# Effective electron mass, mean nearest-neighbour distance and band gap in crystals that contain arsenic

For 8 crystals that contain arsenic, the table gives the effective electron mass, mean nearest-neighbour distance and band gap as calculated with LAK in VASP 6.6.1.

```
crystal            electron mass (mₑ)  mean nearest-neighbour distance (Å)  band gap (eV)
Ga3In2As5 (Imm2)                 0.03                               2.5280           0.50
K4CdAs2 (R-3m)                   0.26                               3.0140           0.99
AlAs (Pa-3)                      0.11                               2.4174           1.02
GaInAsP (P-4m2)                  0.07                               2.5151           1.02
Al3InSbAs3 (Ima2)                0.12                               2.5462           1.21
Al2InAsP2 (P3m1)                 0.37                               2.4495           1.45
Al4GaAs5 (Cm)                    0.14                               2.4812           1.97
Al6AsN5 (P31m)                   0.31                               1.9432           3.78
```

Crystals with a larger effective electron mass mostly have a larger band gap as well. Compare K4CdAs2 and Al3InSbAs3. The effective electron mass of K4CdAs2 is larger, 0.26 mₑ against 0.12 mₑ, but its band gap is smaller: 0.99 eV against 1.21 eV.

Of all entries, Al2InAsP2 shows the largest effective electron mass (0.37 mₑ), while Ga3In2As5 shows the smallest effective electron mass (0.03 mₑ). The mean effective electron mass comes to 0.08 mₑ for the 3 crystals that contain gallium, against 0.23 mₑ for the rest.